The table below gives calculated band gaps for 7 crystals of space group P6_3mc, obtained with HSEsol as implemented in VASP 6.6.1. The crystal structures had been relaxed beforehand with PBEsol, not with the method used for these calculations. Please note that the mean atomic mass is fixed by the formula alone and is not one of the calculated quantities.

```
crystal  mean atomic mass (u)  band gap (eV)
TiGeO4                   30.7           6.08
AlGa2N3                  34.7           3.81
ZnS                      48.7           3.39
ZnTe                     96.5           2.16
CdTe                    120.0           1.48
HgTe                    164.1           0.00
Ga3PN2                   44.7           0.00
```

Moving down the group in the series ZnTe 2.16 eV, CdTe 1.48 eV, HgTe 0.00 eV, the band gap goes down with each step. As a rule, though not without exception, a larger band gap is accompanied by a lower mean atomic mass in this set. ZnTe and Ga3PN2 go against this tendency. The band gap of ZnTe is larger (2.16 eV compared with 0.00 eV), but its mean atomic mass, at 96.5 u, is higher than the 44.7 u of Ga3PN2.